For this report I calculated the mean nearest-neighbour distance, density and effective hole mass of 8 crystals with the zinc-blende structure with revTPSS, using VASP, and the results are collected in the table.

| crystal | mean nearest-neighbour distance (Å) | density (g/cm³) | hole mass (mₑ) |
|---|---|---|---|
| CdTe | 2.8383 | 5.661 | 0.18 |
| CuI | 2.5947 | 5.879 | 0.43 |
| CdS | 2.5573 | 4.659 | 0.31 |
| CuBr | 2.4551 | 5.228 | 0.50 |
| GaP | 2.3625 | 4.118 | 0.21 |
| CuCl | 2.3209 | 4.271 | 0.82 |
| AlN | 1.8982 | 3.232 | 0.64 |
| SiC | 1.8865 | 3.221 | 0.49 |

In general I found that a higher density goes together with a larger mean nearest-neighbour distance, but not in every case. For CuI and CdTe, the relation is reversed. The density of CuI is higher (5.879 g/cm³ against 5.661 g/cm³), but its mean nearest-neighbour distance is smaller (2.5947 Å against 2.8383 Å). The mean nearest-neighbour distance ranges from 1.8865 Å for SiC to 2.8383 Å for CdTe.